Point defects in crystals that contain cadmium: calculated maximum shift of a host atom and outward shift of the neighbours

Here we have 15 point defects in crystals that contain cadmium, and for each of them the maximum shift of a host atom and outward shift of the neighbours as calculated with SevenNet-l3i5. The calculations were run in SevenNet.

```
crystal	crystal structure	defect	max. shift of a host atom (Å)	mean outward shift of neighbours (Å)
MgCd2Te2S	I-4m2	Te-on-Cd antisite, cell of 30 atoms	0.291	0.044
CdS	zinc blende	Cd vacancy, cell of 31 atoms	0.120	-0.120
CdFeO2	R-3m	O vacancy, cell of 27 atoms	0.242	0.084
Ta2Cd2O7	Fd-3m	Ta vacancy, cell of 43 atoms	0.718	0.432
Li2CdGe2Sn	R3m	Ge-on-Sn antisite, cell of 24 atoms	0.148	-0.114
ScInCdO4	R3m	Sc-on-Cd antisite, cell of 49 atoms	0.267	-0.184
Be4CdSe2S3	R3m	Be-on-S antisite (site 1 of 3), cell of 40 atoms	0.195	0.146
Al2CdS4	spinel	S vacancy, cell of 27 atoms	0.734	-0.042
Zn4CdTe4Se	R3m	Cd-on-Te antisite (site 4 of 4), cell of 30 atoms	0.113	0.096
Cd2TeSe	C222	Se vacancy (site 2 of 2), cell of 23 atoms	1.417	-0.210
CdPbTe2	–	Pb vacancy, sheet, cell of 35 atoms	0.443	-0.266
HfCdO3	R32	O vacancy (2-fold site), cell of 29 atoms	0.552	0.353
Lu2CdS4	spinel	Lu vacancy, cell of 27 atoms	0.134	0.044
Mg3CdF8	Pmmm	F vacancy (site 2 of 4), cell of 35 atoms	0.295	0.265
CdSe	zinc blende	Se-on-Cd antisite, cell of 32 atoms	0.184	-0.021
```

The maximum shift of a host atom spans from 0.113 Å for the Cd-on-Te antisite in Zn4CdTe4Se up to 1.417 Å for the Se vacancy in Cd2TeSe. The maximum shift of a host atom and the outward shift of the neighbours do not appear to be connected in any evident way here.